Here are 12 films with (010) faces that contain aluminium with their density of states near the Fermi level and work function. None of these numbers were measured. They come from PBE calculations run in VASP. These calculations start from structures that were already relaxed with PBEsol.

| crystal | crystal structure | film | DOS within 0.2 eV of the Fermi level (states/eV per atom) | work function (eV) |
|---|---|---|---|---|
| AlCo2Ir(010) | Immm | 4.1 Å | 1.0 | 4.8 |
| AlMo3(010) | Immm | 8.8 Å | 0.9 | 4.7 |
| TiAl(010) | C2/m | 13.2 Å | 0.7 | 3.5 |
| TiTaAl4(010) | Amm2 | 3.9 Å | 0.7 | 4.2 |
| Zr2HfAl3Ni3(010) | Amm2 | 17.7 Å | 0.6 | 3.7 |
| TiTaAl6(010) | C2/m | 9.5 Å | 0.6 | 4.4 |
| Al2CoCu(010) | Pmn2_1 | 9.4 Å | 0.6 | 4.3 |
| Al3Ni(010) | C2/m | 6.9 Å | 0.5 | 4.2 |
| Al4Cu5Ir(010) | C2/m | 8.0 Å | 0.4 | 4.7 |
| Al2RuN3(010) | Pmmn | 4.2 Å | 0.4 | 3.8 |
| Al2Cu(010) | Cmcm | 17.5 Å | 0.3 | 4.4 |
| AlBPN(010) | Cm | 4.6 Å | 0.3 | 4.3 |

Does the density of states near the Fermi level follow the work function here? Not in any clear way. At the top for work function stands AlCo2Ir(010), with 4.8 eV. At the bottom stands TiAl(010), with 3.5 eV.